## Distance to the site's neighbours, change in volume per atom and maximum gap near the Fermi level for a set of point defects in crystals that contain carbon

For 9 point defects in crystals that contain carbon, the following table gives the distance to the site's neighbours, change in volume per atom and maximum gap near the Fermi level as calculated with GFN1-xTB in tblite.

| crystal | crystal structure | defect | mean distance to neighbours (Å) | change in volume (%) | max. gap near the Fermi level (eV) |
|---|---|---|---|---|---|
| SiGe2C3 | Cm | Sb-doped, cell of 36 atoms | 2.33 | 1.032 | 0.563 |
| SiGe3C4 | Cm | 25% Sb | 2.22 | 2.256 | 1.020 |
| Si5SnC6 | P3m1 | Sb-doped, cell of 48 atoms | 2.20 | 1.031 | 1.171 |
| Si5PbC6 | Cm | P-doped, cell of 24 atoms | 1.91 | -1.190 | 1.564 |
| Si3SnC4 | P3m1 | In-doped, cell of 32 atoms | 2.17 | 0.623 | 1.583 |
| Si7SnC8 | R3m | 4.17% B | 2.01 | 0.864 | 1.638 |
| SiC | I-4m2 | Al-doped, +0.5% biaxial strain in the (001) plane, cell of 32 atoms | 2.06 | 0.739 | 1.769 |
| C | diamond | O-doped, cell of 32 atoms | 1.77 | 3.034 | 2.712 |
| SiC7 | P-42m | B-doped, +0.8% biaxial strain in the (001) plane, cell of 32 atoms | 1.73 | 0.542 | 3.735 |

The maximum gap near the Fermi level and the distance to the site's neighbours largely run against each other: a larger maximum gap near the Fermi level usually comes with a smaller distance to the site's neighbours. The tendency does not hold for Al-doped SiC and P-doped Si5PbC6. With 1.769 eV against 1.564 eV, Al-doped SiC has the larger maximum gap near the Fermi level, yet its distance to the site's neighbours is larger: 2.06 Å against 1.91 Å. The maximum gap near the Fermi level is largest for B-doped SiC7, at 3.735 eV, and smallest for Sb-doped SiGe2C3, at 0.563 eV.